## A computational survey of maximum gap near the Fermi level and maximum atomic spin moment in fluorine vacancies

Using GPAW at the HSE06@PBE level, we have calculated the maximum gap near the Fermi level and maximum atomic spin moment of 11 fluorine vacancies. The results are collected in the table below. The calculations employ structures relaxed in advance with PBEsol.

```
crystal     crystal structure                                                                defect  max. gap near the Fermi level (eV)  max. spin moment of an atom (μB)
Cs2HfF6                 P-3m1                                           F vacancy, cell of 26 atoms                                 7.1                               0.2
LiF                    I4/mmm  F vacancy, −1.6% biaxial strain in the (001) plane, cell of 31 atoms                                 7.1                               0.0
SrF2                 fluorite                                           F vacancy, cell of 23 atoms                                 6.9                               0.0
KMgF3        cubic perovskite                                           F vacancy, cell of 39 atoms                                 6.6                               0.0
RbKMg2F6               P4/mmm                             F vacancy (site 1 of 3), cell of 29 atoms                                 6.4                               0.0
RbBF4                    Cmcm                             F vacancy (site 2 of 2), cell of 35 atoms                                 6.2                               0.1
CsBe2BO3F2                R32                                           F vacancy, cell of 35 atoms                                 5.8                               0.1
Ba2BrClF2                P4mm                                           F vacancy, cell of 23 atoms                                 4.6                               0.0
BaBrF                  P4/nmm                                           F vacancy, cell of 23 atoms                                 4.3                               0.0
Sr3CaHF7                 Amm2                             F vacancy (site 2 of 5), cell of 23 atoms                                 3.5                               0.0
PH4F                   P6_3mc                                           F vacancy, cell of 35 atoms                                 2.8                               0.2
```

No clear relationship between the maximum atomic spin moment and the maximum gap near the Fermi level emerges from this table.